Computed work function and density of states near the Fermi level for films that contain calcium

Using PBE+D4 in CP2K, we calculated the work function and density of states near the Fermi level of 8 films that contain calcium, and the results are collected in the table below. Each structure had first been relaxed with PBEsol, a separate method from that used for the calculations themselves.

| crystal | crystal structure | film | work function (eV) | DOS within 0.2 eV of the Fermi level (states/eV per atom) |
|---|---|---|---|---|
| Ca3Al5Cd2Si5(11-20) | – | 10 Å, Cd at the surface | 4.75 | 0.464 |
| Sr2Ca3Al5Si5(11-20) | – | 10 Å, Sr at the surface | 3.89 | 0.432 |
| CaSi2(11-20) | CdI2 type | 7.8 Å | 4.06 | 0.329 |
| CaLaCd2(110) | Heusler | 8.1 Å | 3.15 | 0.967 |
| Ca2GaSb(010) | Amm2 | 9.2 Å | 3.31 | 0.662 |
| CaN2(100) | I4/mmm | 7.1 Å | 2.50 | 0.406 |
| CaAlSi(11-20) | – | 10 Å, Ca at the surface | 4.36 | 0.441 |
| Ba2Ca3Al5Si5(11-20) | – | 10 Å, Ba at the surface | 3.20 | 0.451 |

There is no obvious pattern linking the density of states near the Fermi level to the work function in this set. For work function, Ca3Al5Cd2Si5(11-20) sits at the upper end of the table with 4.75 eV and CaN2(100) at the lower end with 2.50 eV.